Work function and density of states near the Fermi level results for films with (10-10) faces

Calculations with PBEsol in VASP were carried out for 9 films with (10-10) faces. The table lists the resulting work function and density of states near the Fermi level.

| crystal | crystal structure | film | work function (eV) | DOS within 0.2 eV of the Fermi level (states/eV per atom) |
|---|---|---|---|---|
| Au3S2O(10-10) | – | 10 Å, O at the surface | 5.8 | 0.327 |
| LaInPt(10-10) | P-62m | 19.8 Å | 2.9 | 0.776 |
| PdSe(10-10) | NiAs type | 9.9 Å | 5.2 | 0.561 |
| MnSb(10-10) | NiAs type | 6.9 Å | 4.7 | 0.588 |
| La(10-10) | hcp | 12.7 Å | 3.1 | 1.858 |
| VP(10-10) | NiAs type | 13.4 Å | 4.8 | 0.798 |
| Y3Ga3Ni2Pt4(10-10) | – | 11 Å, Ni at the surface | 3.5 | 0.579 |
| LaZnNi(10-10) | P-62m | 12.3 Å | 2.8 | 0.801 |
| CaMg2(10-10) | P6_3/mmc | 10.8 Å | 3.1 | 0.842 |

Of all entries, Au3S2O(10-10) had the largest work function (5.8 eV) and LaZnNi(10-10) the smallest (2.8 eV). A higher density of states near the Fermi level mostly went together with a smaller work function. The trend did not hold for La(10-10) compared with LaZnNi(10-10). Although La(10-10) had the higher density of states near the Fermi level (1.858 states/eV per atom versus 0.801 states/eV per atom), its work function (3.1 eV) was larger than that of LaZnNi(10-10) (2.8 eV). The tendency likewise did not hold for VP(10-10) and Y3Ga3Ni2Pt4(10-10). The density of states near the Fermi level of VP(10-10) was higher at 0.798 states/eV per atom, compared with 0.579 states/eV per atom for Y3Ga3Ni2Pt4(10-10), while its work function was larger, at 4.8 eV compared with 3.5 eV.